For 6 point defects in crystals that contain oxygen, the gap between filled and empty levels, substitution energy and distance to the site's neighbours were calculated with r2SCAN+D3(BJ)-ATM, using the unnamed code. The values are collected below.

```
crystal    crystal structure                      defect  gap between filled and empty levels (eV)  substitution energy (eV)  mean distance to neighbours (Å)
Ta2O5                   Cmmm  Au-doped, cell of 28 atoms                                     1.028                    13.132                             1.97
ScTaO4                  Pnc2  Zr-doped, cell of 24 atoms                                     0.000                     1.617                             2.10
ZrSiO4                I4_1/a   S-doped, cell of 24 atoms                                     3.353                     5.534                             2.16
Na3VO4                 I-42m  Ti-doped, cell of 32 atoms                                     0.189                     1.715                             1.81
SrTiO3                I4/mcm  Te-doped, cell of 40 atoms                                     0.213                     8.964                             2.10
Mg2ZnCdO4             P4/mmm  Cl-doped, cell of 32 atoms                                     0.000                     4.518                             2.44
```

Sorting by substitution energy roughly sorts by gap between filled and empty levels as well, in the same direction. This does not hold for Au-doped Ta2O5 against S-doped ZrSiO4. With 13.132 eV its substitution energy is higher than the 5.534 eV of S-doped ZrSiO4, but its gap between filled and empty levels is smaller: 1.028 eV compared with 3.353 eV. For these energies, the defects are taken as neutral and the atoms are exchanged with the pure elements.